This memo covers 12 point defects in crystals that contain zirconium. For each one the table gives the maximum shift of a host atom and maximum gap near the Fermi level, calculated with PBE+D3(BJ) in VASP.

```json
[
  {"crystal": "ZrS2", "crystal structure": "CdI2 type", "defect": "Zr vacancy, cell of 26 atoms", "max. shift of a host atom (Å)": 0.98, "max. gap near the Fermi level (eV)": 0.97},
  {"crystal": "ZrHfSe2S2", "crystal structure": "P3m1", "defect": "S interstitial, cell of 25 atoms", "max. shift of a host atom (Å)": 1.03, "max. gap near the Fermi level (eV)": 0.53},
  {"crystal": "ZrSnSe2S2", "crystal structure": "P3m1", "defect": "Zr vacancy, cell of 23 atoms", "max. shift of a host atom (Å)": 1.09, "max. gap near the Fermi level (eV)": 0.96},
  {"crystal": "ZrHfSeS3", "crystal structure": "P3m1", "defect": "Li interstitial, cell of 25 atoms", "max. shift of a host atom (Å)": 0.19, "max. gap near the Fermi level (eV)": 0.51},
  {"crystal": "ZrNCl", "crystal structure": "R-3m", "defect": "H interstitial, cell of 25 atoms", "max. shift of a host atom (Å)": 0.13, "max. gap near the Fermi level (eV)": 1.96},
  {"crystal": "ZrSnSeS3", "crystal structure": "P3m1", "defect": "S vacancy (site 1 of 3), cell of 23 atoms", "max. shift of a host atom (Å)": 0.67, "max. gap near the Fermi level (eV)": 0.49},
  {"crystal": "ZrSe2", "crystal structure": "CdI2 type", "defect": "Se-on-Zr antisite, cell of 27 atoms", "max. shift of a host atom (Å)": 0.06, "max. gap near the Fermi level (eV)": 0.23},
  {"crystal": "ZrHf2S6", "crystal structure": "R-3", "defect": "Zr-on-Hf antisite, cell of 36 atoms", "max. shift of a host atom (Å)": 0.02, "max. gap near the Fermi level (eV)": 0.75},
  {"crystal": "ZrHf2Se2S4", "crystal structure": "C2/m", "defect": "S-on-Se antisite, cell of 27 atoms", "max. shift of a host atom (Å)": 0.03, "max. gap near the Fermi level (eV)": 0.62},
  {"crystal": "ZrSn3Se5S3", "crystal structure": "Pm", "defect": "Se interstitial, cell of 25 atoms", "max. shift of a host atom (Å)": 1.09, "max. gap near the Fermi level (eV)": 0.46},
  {"crystal": "ZrSn3S8", "crystal structure": "C2/m", "defect": "H interstitial, cell of 25 atoms", "max. shift of a host atom (Å)": 0.16, "max. gap near the Fermi level (eV)": 0.33},
  {"crystal": "ZrHfS4", "crystal structure": "P-3m1", "defect": "O interstitial, cell of 37 atoms", "max. shift of a host atom (Å)": 0.91, "max. gap near the Fermi level (eV)": 0.53}
]
```

There is no consistent pattern linking maximum shift of a host atom to maximum gap near the Fermi level among these entries. The H interstitial in ZrNCl has the largest maximum gap near the Fermi level in the table, at 1.96 eV, and the Se-on-Zr antisite in ZrSe2 the smallest maximum gap near the Fermi level, at 0.23 eV.